**Poisson's ratio and elastic constant C13 of crystals that contain phosphorus**

For 13 crystals that contain phosphorus, the Poisson's ratio and elastic constant C13 were calculated with CHGNet 0.3.0 in the chgnet package, and the table gathers the results.

| crystal | Poisson's ratio | C13 (GPa) |
|---|---|---|
| ZnSiP2 (I-42d) | 0.3716 | 46.45 |
| GaP (R-3m) | 0.3717 | 42.80 |
| InNi2PO6 (R3) | 0.3673 | 123.67 |
| Na3P (P6_3/mmc) | 0.3609 | 15.37 |
| AlP (wurtzite) | 0.4511 | 70.03 |
| GaAlP2 (P-4m2) | 0.3885 | 65.75 |
| BP (wurtzite) | 0.4151 | 133.05 |
| InP (wurtzite) | 0.3672 | 30.34 |
| ZnSnP2 (I-42d) | 0.4104 | 54.78 |
| WP (WC type) | 0.4193 | 206.29 |
| MgBe2P2 (P-3m1) | 0.1002 | −7.28 |
| GaP (wurtzite) | 0.4136 | 72.59 |
| NbP (I4_1md) | 0.3931 | 137.39 |

Crystals with a higher Poisson's ratio tend to have a higher elastic constant C13 as well. AlP and NbP do not fit the pattern. The Poisson's ratio of AlP, 0.4511, is higher than that of NbP, 0.3931, but its elastic constant C13 is lower: 70.03 GPa versus 137.39 GPa. ZnSnP2 and InNi2PO6 likewise do not follow the rule. The Poisson's ratio of ZnSnP2 is 0.4104 and thus higher than that of InNi2PO6 at 0.3673, whereas the elastic constant C13 of ZnSnP2, 54.78 GPa, is lower than that of InNi2PO6, 123.67 GPa.